## Data set: tantalum interstitials and their density of states near the Fermi level and maximum shift of a host atom

We consider 9 tantalum interstitials. For each of them, density of states near the Fermi level and maximum shift of a host atom were calculated with PBEsol, using VASP 6.6.1.

```json
[
  {"crystal": "Ta", "crystal structure": "bcc", "defect": "Ta interstitial, cell of 33 atoms", "DOS within 0.4 eV of the Fermi level (states/eV per atom)": 1.02, "max. shift of a host atom (Å)": 0.6},
  {"crystal": "Zr2TaC", "crystal structure": "P6_3/mmc", "defect": "Ta interstitial, cell of 33 atoms", "DOS within 0.4 eV of the Fermi level (states/eV per atom)": 0.67, "max. shift of a host atom (Å)": 0.9},
  {"crystal": "Ta2W2CN", "crystal structure": "P2/m", "defect": "Ta interstitial, cell of 25 atoms", "DOS within 0.4 eV of the Fermi level (states/eV per atom)": 0.47, "max. shift of a host atom (Å)": 1.7},
  {"crystal": "Hf3Ti4TaSi8", "crystal structure": "Pm", "defect": "Ta interstitial, cell of 33 atoms", "DOS within 0.4 eV of the Fermi level (states/eV per atom)": 0.42, "max. shift of a host atom (Å)": 2.9},
  {"crystal": "TaC", "crystal structure": "P6_3mc", "defect": "Ta interstitial, cell of 33 atoms", "DOS within 0.4 eV of the Fermi level (states/eV per atom)": 0.40, "max. shift of a host atom (Å)": 0.6},
  {"crystal": "Ta4ZnSiC2", "crystal structure": "P-6m2", "defect": "Ta interstitial, cell of 33 atoms", "DOS within 0.4 eV of the Fermi level (states/eV per atom)": 0.39, "max. shift of a host atom (Å)": 1.9},
  {"crystal": "Ta4GaSe8", "crystal structure": "F-43m", "defect": "Ta interstitial, cell of 27 atoms", "DOS within 0.4 eV of the Fermi level (states/eV per atom)": 0.37, "max. shift of a host atom (Å)": 0.4},
  {"crystal": "TaSnS2", "crystal structure": "P6_3/mmc", "defect": "Ta interstitial, cell of 33 atoms", "DOS within 0.4 eV of the Fermi level (states/eV per atom)": 0.28, "max. shift of a host atom (Å)": 1.7},
  {"crystal": "Ba2TiTaO6", "crystal structure": "P4/mmm", "defect": "Ta interstitial, cell of 31 atoms", "DOS within 0.4 eV of the Fermi level (states/eV per atom)": 0.23, "max. shift of a host atom (Å)": 0.4}
]
```

Plotting the maximum shift of a host atom against the density of states near the Fermi level would give a scattered picture. In this table the two show no clear connection.